# Table of formation energy and density of states near the Fermi level for crystals of space group P4/nmm that contain silver

This entry covers 6 crystals of space group P4/nmm that contain silver. Their formation energy and density of states near the Fermi level were calculated with r2SCAN, using the unnamed code.

```
crystal  formation energy (eV/atom)  DOS within 0.2 eV of the Fermi level (states/eV per atom)
Cu2Ag                        0.1795                                                       0.29
InAgSe2                     -0.4011                                                       0.29
Cu2Ag3                       0.0382                                                       0.27
ZrAg                        -0.1296                                                       0.54
AlAgSi                       0.1957                                                       0.22
AgMo                         0.4501                                                       0.76
```

AgMo has the highest formation energy in the table, at 0.4501 eV/atom. InAgSe2 has the lowest, at -0.4011 eV/atom. In this set, the formation energy does not follow the density of states near the Fermi level in any clear way.